We calculated the volume per atom and density for 7 crystals that contain calcium with CHGNet 0.3.0 in the chgnet package. The results are given in the table. Unlike the other columns, the mean atomic mass was not calculated but taken from the chemical formula.

| crystal | mean atomic mass (u) | volume per atom (Å³) | density (g/cm³) |
|---|---|---|---|
| CaPt2 (cubic Laves) | 143.4 | 19.217 | 12.4 |
| CaBi2O4 (Imma) | 74.6 | 17.313 | 7.2 |
| CaAgAs (P6_3/mmc) | 74.3 | 22.759 | 5.4 |
| CaHfO3 (cubic perovskite) | 53.3 | 13.805 | 6.4 |
| CaBe2As2 (P-3m1) | 41.6 | 17.750 | 3.9 |
| SrCaCu2O4 (I4/mmm) | 39.8 | 12.818 | 5.2 |
| CaVO3 (cubic perovskite) | 27.8 | 11.395 | 4.1 |

Reading down the column, we found the largest volume per atom for CaAgAs (22.759 Å³) and the smallest volume per atom for CaVO3 (11.395 Å³). The table showed a tendency for the volume per atom to be larger in crystals whose mean atomic mass was higher. Comparing CaPt2 with CaAgAs gave a counterexample. The mean atomic mass of CaPt2, 143.4 u, was higher than that of CaAgAs, 74.3 u, whereas its volume per atom, 19.217 Å³, was smaller than the 22.759 Å³ found for CaAgAs. Taking only the 4 crystals that contain oxygen, we obtained a mean volume per atom of 13.833 Å³, compared with 19.909 Å³ for all others. Although their mean atomic masses were close (74.6 u for CaBi2O4, 74.3 u for CaAgAs), the volumes per atom differed clearly: 17.313 Å³ against 22.759 Å³.